Calculated density and mean nearest-neighbour distance of crystals that contain germanium

Listed: density and mean nearest-neighbour distance of 17 crystals that contain germanium, computed with PET-OMat-S in UPET. The mean atomic mass is not a calculated result. It follows from the formula.

```
crystal            mean atomic mass (u)  density (g/cm³)  mean nearest-neighbour distance (Å)
PtIrGe2 (Pmc2_1)                  133.1            13.51                               2.4967
Ir2SiGe (Pmn2_1)                  121.3            13.16                               2.4623
Co2PdIrGe4 (Pm)                    88.4             9.84                               2.4212
Hf2TiGeO8 (P-4m2)                  50.5             7.74                               1.9663
Co2Ni2SiGe3 (P1)                   60.2             7.64                               2.3267
MnNi2Ge2 (Cmcm)                    63.5             7.49                               2.4021
FeCo3Si3Ge (R3)                    48.7             7.17                               2.3155
TaNbGeO6 (P4_2nm)                  49.2             6.39                               2.0241
GeNi2O4 (spinel)                   36.3             5.87                               1.8809
Si4Ge4SnPbC2 (Cm)                  62.7             5.20                               2.2410
Ge11Sn5 (P3m1)                     87.0             5.19                               2.5860
MgCdGe2O4 (P4mm)                   43.2             4.59                               2.0574
SiGe (NiAs type)                   50.4             4.54                               2.6501
Si4Ge2SnC3 (R3m)                   41.2             4.38                               2.0217
Si3Ge4Sn (P3m1)                    61.7             4.30                               2.4538
SiGeSnO6 (P1)                      35.0             3.82                               1.7150
Si2Ge (Imma)                       42.9             3.33                               2.3852
```

Where the mean nearest-neighbour distance is larger, the mean atomic mass is usually higher as well. Against this trend, the mean atomic mass of SiGe (50.4 u) is lower than that of Co2PdIrGe4 (88.4 u), even though the mean nearest-neighbour distance of SiGe (2.6501 Å) is larger than that of Co2PdIrGe4 (2.4212 Å). The mean nearest-neighbour distance ranges from 1.7150 Å for SiGeSnO6 to 2.6501 Å for SiGe.